Table of maximum gap near the Fermi level and substitution energy for point defects in crystals that contain aluminium

Below are the maximum gap near the Fermi level and substitution energy of 9 point defects in crystals that contain aluminium. All values come from calculations with PBE in CP2K.

\begin{tabular}{lrrrr}
\hline
crystal & crystal structure & defect & max. gap near the Fermi level (eV) & substitution energy (eV) \\
\hline
AlN & wurtzite & Pb-doped, −1.5\% biaxial strain in the (0001) plane, cell of 36 atoms & 2.2 & 7.354 \\
ZnAl2O4 & spinel & Co-doped, cell of 28 atoms & 1.5 & 4.979 \\
YAl3N4 & C2/m & Cd-doped, cell of 32 atoms & 1.9 & 4.505 \\
AlGa4B3N8 & Pmm2 & Cd-doped, cell of 32 atoms & 2.1 & 4.179 \\
Al3GaIn2N6 & P3m1 & Cd-doped, cell of 48 atoms & 1.0 & 3.398 \\
Al2GaN3 & P3m1 & P-doped, cell of 48 atoms & 1.7 & 3.207 \\
Al5SbAs4 & I-4 & Sn-doped, cell of 40 atoms & 1.3 & 1.631 \\
AlGa2As3 & I-4m2 & Mg-doped, cell of 30 atoms & 0.5 & 0.764 \\
Sc3AlN4 & I4/mmm & Ti-doped, cell of 32 atoms & 0.3 & 0.460 \\
\hline
\end{tabular}

- With 2.2 eV, the maximum gap near the Fermi level of Pb-doped AlN is the largest in the table. The maximum gap near the Fermi level of Ti-doped Sc3AlN4, 0.3 eV, is the smallest.
- On the whole, the maximum gap near the Fermi level and the substitution energy rise together: where the maximum gap near the Fermi level is larger, the substitution energy is mostly higher too.
- The trend does not hold for Cd-doped AlGa4B3N8 and Co-doped ZnAl2O4. Although Cd-doped AlGa4B3N8 has the larger maximum gap near the Fermi level, 2.1 eV compared with 1.5 eV, its substitution energy of 4.179 eV is lower than that of Co-doped ZnAl2O4, 4.979 eV.

Defect energies here are for neutral defects, with atoms exchanged with the pure elements.